# Calculated work function and density of states near the Fermi level of films with (100) faces

This entry collects 9 films with (100) faces. For each one, the work function and density of states near the Fermi level were calculated with PBEsol, and the runs were done in VASP.

```
crystal,crystal structure,film,work function (eV),DOS within 0.2 eV of the Fermi level (states/eV per atom)
Li2AgF6(100),P4_2/mnm,4.7 Å,8.49,0.6
CoNi2Si6(100),I4/mmm,7.6 Å,4.95,0.3
Co3Cu(100),I4/mmm,5.2 Å,4.84,1.4
CuAuSn8(100),C222,9.7 Å,4.34,0.5
ThFe2Si2(100),I4/mmm,8.0 Å,4.33,1.0
InAu2Sb(100),Pmmn,4.3 Å,4.32,0.8
Th2Co3RuAs4(100),–,"8 Å, Ru at the surface",3.96,0.6
Hf5TiC6(100),C2/m,4.8 Å,3.64,0.4
TiO(100),C2/m,9.7 Å,2.72,0.5
```

If you sort the entries by work function, the density of states near the Fermi level does not follow any clear pattern. A similar work function does not guarantee a similar density of states near the Fermi level. Compare CuAuSn8(100) (4.34 eV, 0.5 states/eV per atom) with ThFe2Si2(100) (4.33 eV, 1.0 states/eV per atom).